### Net spin moment per atom and work function, films that contain cobalt

Calculated net spin moment per atom and work function of 9 films that contain cobalt. Method PBEsol, program VASP.

| crystal | crystal structure | film | net moment per atom (μB) | work function (eV) |
|---|---|---|---|---|
| La2CoCuO6(11-20) | R-3 | 5.5 Å | 0.3 | 5.196 |
| CoNi2(100) | C2/m | 6.0 Å | 1.0 | 5.163 |
| Co3Cu(001) | – | 8 Å, Cu at the surface | 1.2 | 5.038 |
| FeCo2Ru(110) | – | 8 Å, Ru at the surface | 1.9 | 5.023 |
| CoRh(10-11) | R-3m | 9.0 Å | 0.9 | 4.885 |
| Fe2Co2NiPt(010) | Amm2 | 3.6 Å | 1.7 | 4.858 |
| Co4Rh(010) | Immm | 7.0 Å | 1.5 | 4.764 |
| Co2Ag(110) | I4/mmm | 7.5 Å | 1.1 | 4.642 |
| Th2Co3NiAs4(100) | – | 8 Å, Ni at the surface | 0.0 | 4.147 |

No clear link between net spin moment per atom and work function appears here. Work function is largest for La2CoCuO6(11-20) (5.196 eV) and smallest for Th2Co3NiAs4(100) (4.147 eV).